**Results for crystals that contain magnesium, density, band gap and mean nearest-neighbour distance**

For 15 crystals that contain magnesium I computed the density, band gap and mean nearest-neighbour distance with LDA in SIESTA, and the results are collected in the table below. The mean atomic mass is included for reference and follows from the formula, not from any calculation.

```json
[
  {"crystal": "MgTiGaIr", "structure": "F-43m", "density (g/cm³)": 9.60, "band gap (eV)": 1.011, "mean nearest-neighbour distance (Å)": 2.66, "mean atomic mass (u)": 84},
  {"crystal": "Mg2CdBi2", "structure": "P-3m1", "density (g/cm³)": 6.95, "band gap (eV)": 0.000, "mean nearest-neighbour distance (Å)": 2.96, "mean atomic mass (u)": 116},
  {"crystal": "Mg2Zn3Cd3O8", "structure": "P3m1", "density (g/cm³)": 5.67, "band gap (eV)": 0.320, "mean nearest-neighbour distance (Å)": 1.99, "mean atomic mass (u)": 44},
  {"crystal": "MgZnGe4O10", "structure": "Amm2", "density (g/cm³)": 5.24, "band gap (eV)": 1.787, "mean nearest-neighbour distance (Å)": 1.87, "mean atomic mass (u)": 34},
  {"crystal": "MgCd2Se2S", "structure": "P2_1", "density (g/cm³)": 4.73, "band gap (eV)": 1.486, "mean nearest-neighbour distance (Å)": 2.50, "mean atomic mass (u)": 73},
  {"crystal": "CaMg2BiP", "structure": "P3m1", "density (g/cm³)": 4.47, "band gap (eV)": 0.646, "mean nearest-neighbour distance (Å)": 2.74, "mean atomic mass (u)": 66},
  {"crystal": "Mg2ZnCdSO3", "structure": "Pm", "density (g/cm³)": 4.38, "band gap (eV)": 0.713, "mean nearest-neighbour distance (Å)": 2.02, "mean atomic mass (u)": 38},
  {"crystal": "Mg5Se4S", "structure": "Immm", "density (g/cm³)": 4.01, "band gap (eV)": 1.791, "mean nearest-neighbour distance (Å)": 2.66, "mean atomic mass (u)": 47},
  {"crystal": "Mg2Zn2Br3Cl5", "structure": "P1", "density (g/cm³)": 3.72, "band gap (eV)": 3.869, "mean nearest-neighbour distance (Å)": 2.50, "mean atomic mass (u)": 50},
  {"crystal": "KMgSb", "structure": "P4/nmm", "density (g/cm³)": 3.44, "band gap (eV)": 1.318, "mean nearest-neighbour distance (Å)": 3.10, "mean atomic mass (u)": 62},
  {"crystal": "CaMgSe2", "structure": "C2/m", "density (g/cm³)": 3.44, "band gap (eV)": 2.237, "mean nearest-neighbour distance (Å)": 2.66, "mean atomic mass (u)": 56},
  {"crystal": "MgO", "structure": "P6_3mc", "density (g/cm³)": 2.85, "band gap (eV)": 3.544, "mean nearest-neighbour distance (Å)": 1.97, "mean atomic mass (u)": 20},
  {"crystal": "Mg2SeS", "structure": "R3m", "density (g/cm³)": 2.75, "band gap (eV)": 2.667, "mean nearest-neighbour distance (Å)": 2.47, "mean atomic mass (u)": 40},
  {"crystal": "MgO", "structure": "P4_2/mnm", "density (g/cm³)": 2.73, "band gap (eV)": 3.371, "mean nearest-neighbour distance (Å)": 1.95, "mean atomic mass (u)": 20},
  {"crystal": "MgS", "structure": "Cmcm", "density (g/cm³)": 2.47, "band gap (eV)": 2.341, "mean nearest-neighbour distance (Å)": 2.53, "mean atomic mass (u)": 28}
]
```

As a rough rule in this table, the mean atomic mass is higher for crystals whose mean nearest-neighbour distance is larger, although not every pair follows it. The trend breaks for MgS relative to Mg2Zn3Cd3O8, where a larger mean nearest-neighbour distance (2.53 Å rather than 1.99 Å) comes with a mean atomic mass that is lower, namely 28 u rather than 44 u. The same happens with Mg5Se4S and MgCd2Se2S, where Mg5Se4S has a larger mean nearest-neighbour distance of 2.66 Å against 2.50 Å for MgCd2Se2S and still ends up with a lower mean atomic mass, 47 u as opposed to 73 u. Looking at the mean nearest-neighbour distance, the extremes are KMgSb at 3.10 Å and MgZnGe4O10 at 1.87 Å. MgCd2Se2S and MgS have nearly the same mean nearest-neighbour distance (2.50 Å and 2.53 Å), yet their mean atomic mass differs clearly, at 73 u and 28 u. As is usual for LDA, the volumes are likely slightly too small and the densities therefore slightly too high.